Table of maximum zone-centre phonon frequency without LO shift and mean nearest-neighbour distance, crystals of four elements

This memo covers 14 crystals of four elements. For each, maximum zone-centre phonon frequency without LO shift and mean nearest-neighbour distance were calculated with r2SCAN, using the unnamed plane-wave code.

| crystal | max. phonon at Γ, no LO shift (cm⁻¹) | mean nearest-neighbour distance (Å) |
|---|---|---|
| SiGe2SnO8 (Immm) | 885 | 1.8433 |
| TaNbGa2O8 (P2) | 835 | 1.9214 |
| LaYAl2O6 (R32) | 767 | 1.9890 |
| Mg2CuHg3O6 (C2/m) | 696 | 1.9981 |
| GaIn2AsN2 (Imm2) | 571 | 2.1107 |
| ZnCdCu2O4 (P4/mmm) | 582 | 2.1855 |
| AlGaW2S8 (Cm) | 459 | 2.3209 |
| Li2CdSiSe4 (I-4) | 411 | 2.4002 |
| CdAg2SiSe4 (I-42m) | 407 | 2.4298 |
| Li2CdGeSe4 (I-42m) | 356 | 2.4448 |
| Cu2HgSnSe4 (I-42m) | 229 | 2.4727 |
| Ga3InBSb5 (R3m) | 529 | 2.5657 |
| Ca6SiBiN2 (Fm-3m) | 418 | 2.6164 |
| Na2Au2TeSe (P4mm) | 168 | 2.9293 |

SiGe2SnO8 has the highest maximum zone-centre phonon frequency without LO shift in the table, at 885 cm⁻¹. Na2Au2TeSe has the lowest, at 168 cm⁻¹. The trend is negative. Crystals whose maximum zone-centre phonon frequency without LO shift is higher usually show a smaller mean nearest-neighbour distance.

The trend fails for Ga3InBSb5 and Li2CdSiSe4. Of the two, Ga3InBSb5 has the higher maximum zone-centre phonon frequency without LO shift, at 529 cm⁻¹ against 411 cm⁻¹. Yet its mean nearest-neighbour distance of 2.5657 Å is larger than the 2.4002 Å of Li2CdSiSe4. The 5 crystals that contain oxygen have a mean maximum zone-centre phonon frequency without LO shift of 753 cm⁻¹. The others average 394 cm⁻¹.